## Band gap and effective hole mass of crystals that contain iodine

This table holds 9 crystals that contain iodine. Each row gives the band gap and effective hole mass, calculated with PBE in GPAW. PBEsol provides the relaxed structures. The calculations here start from them.

```
crystal              band gap (eV)  hole mass (mₑ)
Cs2SeI3Br3 (R3m)              1.11           1.053
Mn2BiSbSe4I2 (Cm)             0.39           0.987
CsRbSI3Br3 (R3m)              0.68           0.865
Ag5IBrCl3 (Imm2)              0.71           0.652
TaCu3As2I2 (Cc)               0.46           0.567
CsSnIBrCl (Pmmm)              1.37           0.359
TlSbI4 (Cmmm)                 0.51           0.340
Rb2Au2IBr5 (P1)               0.30           0.230
Cs2Pb2I3Cl3 (P-4m2)           1.50           0.163
```

We find no clear link between the band gap and the effective hole mass in these crystals. The mean effective hole mass is 0.391 mₑ for the 3 crystals that contain chlorine and 0.674 mₑ for all others.